Below are 10 crystals that contain chlorine. Their mean nearest-neighbour distance, effective electron mass and minimum direct gap were calculated using HSE06+D3 as implemented in VASP. The mean atomic mass follows from the formula alone and needs no calculation.

| crystal | structure | mean atomic mass (u) | mean nearest-neighbour distance (Å) | electron mass (mₑ) | minimum direct gap (eV) |
|---|---|---|---|---|---|
| HC4NCl | P-1 | 14.07 | 1.314 | 5.887 | 2.39 |
| H5SeC9ClO | P-1 | 14.33 | 1.272 | 4.968 | 1.92 |
| HgH4C3NCl2 | P-1 | 29.60 | 1.475 | 1.867 | 4.26 |
| C4S3Cl4 | P-1 | 26.00 | 1.645 | 1.662 | 3.33 |
| GeCl3 | R-3 | 44.75 | 2.122 | 1.486 | 4.89 |
| HgCl | I4/mmm | 118.02 | 2.426 | 0.622 | 4.13 |
| AsCl5 | C2/m | 42.03 | 2.193 | 0.593 | 2.32 |
| SnH9C3Cl | P2_1/m | 14.23 | 1.257 | 0.561 | 6.06 |
| SiH9C3Cl | P2_1/m | 7.76 | 1.218 | 0.546 | 7.24 |
| MgCl2 | R-3m | 31.74 | 2.499 | 0.377 | 7.05 |

MgCl2 has the largest mean nearest-neighbour distance in the table (2.499 Å), and SiH9C3Cl the smallest mean nearest-neighbour distance (1.218 Å). Crystals with a higher mean atomic mass tend to have a larger mean nearest-neighbour distance as well. The tendency does not hold for GeCl3 against MgCl2: the mean atomic mass is higher for GeCl3 (44.75 u against 31.74 u), whereas its mean nearest-neighbour distance is smaller (2.122 Å against 2.499 Å).